Films that contain aluminium compared by surface energy, band gap and density of states near the Fermi level

For 18 films that contain aluminium, the surface energy, band gap and density of states near the Fermi level below were computed with PBEsol using Quantum ESPRESSO 7.5.

```
crystal,crystal structure,film,surface energy (J/m²),band gap (eV),DOS within 0.2 eV of the Fermi level (states/eV per atom)
Al3NiCu(11-20),P3m1,8.1 Å,1.6,0.00,0.32
AlCu(110),P4/mmm,15.8 Å,1.3,0.00,0.30
YAl3Ni(010),Pnma,4.0 Å,1.6,0.00,0.94
Al2NiAg(11-20),R-3m,5.6 Å,1.4,0.00,0.55
TiNbAlC(11-20),P-6m2,6.1 Å,2.8,0.00,0.66
Al6CuRu2(100),C2/m,12.5 Å,1.7,0.00,0.37
Al2Pt(110),antifluorite,8.3 Å,1.5,0.00,0.43
AlCo(110),CsCl type,8.0 Å,2.5,0.00,0.70
TiAlCoCu(110),P4mm,4.0 Å,1.8,0.00,0.85
AlNi(110),CsCl type,8.1 Å,1.8,0.00,0.49
MgAlB4(100),Immm,7.6 Å,2.8,0.00,0.29
Al3Co(111),Cu3Au type,13.0 Å,1.0,0.00,0.45
Al5CoNi2Rh2(100),C2/m,5.9 Å,2.1,0.00,0.31
Al3Ni2(0001),P-3m1,4.9 Å,1.8,0.00,0.34
Al4Co3Ru(110),P4/mmm,6.1 Å,2.5,0.00,0.99
AlFe2Co(110),P4/mmm,3.9 Å,2.3,0.00,0.92
Sr2AlPd2(100),Fdd2,5.1 Å,1.0,0.00,0.61
Al4RuMo(010),Cmmm,12.7 Å,1.2,0.00,0.62
```

These data show no clear trend of density of states near the Fermi level with surface energy.